This table contains 12 crystals that contain tin. Their minimum direct gap and formation energy were computed in VASP 6.6.1 with LDA.

```
crystal                 minimum direct gap (eV)  formation energy (eV/atom)
SrCaZr4Sn2O12 (I4/mmm)                      3.1                       -3.16
Si2SnO6 (C2)                                3.6                       -2.62
SiGe2SnO8 (Immm)                            2.1                       -2.27
HfSn2Pb3O9 (Cmmm)                           2.6                       -2.12
MgSn2O4 (C2/m)                              1.0                       -2.05
Ba3Sn2 (P4_32_12)                           0.6                       -0.75
Si2Ge3SnN8 (Pm)                             2.4                       -0.59
Hf2AgIrSn2 (R3m)                            1.2                       -0.54
SnS2 (CdI2 type)                            1.6                       -0.53
Si5SnC6 (P3m1)                              2.4                        0.00
Si11Sn (R3)                                 0.8                        0.05
Si4GeSn5 (Imm2)                             0.4                        0.11
```

A tendency is seen for the formation energy to fall as the minimum direct gap rises: a larger minimum direct gap mostly goes with a lower formation energy. Against the trend, a larger minimum direct gap is found for Si5SnC6 than for MgSn2O4 (2.4 eV and 1.0 eV), whereas the formation energy of Si5SnC6 is higher: 0.00 eV/atom, compared with -2.05 eV/atom. A deviation of the same kind is observed for SnS2 relative to Ba3Sn2. The minimum direct gap of SnS2 is larger, at 1.6 eV against 0.6 eV, but a higher formation energy is obtained for it (-0.53 eV/atom against -0.75 eV/atom). The highest formation energy in the table is found for Si4GeSn5 (0.11 eV/atom), the lowest for SrCaZr4Sn2O12 (-3.16 eV/atom). The 5 crystals that contain oxygen have a mean formation energy of -2.44 eV/atom. For the others, the mean is -0.32 eV/atom.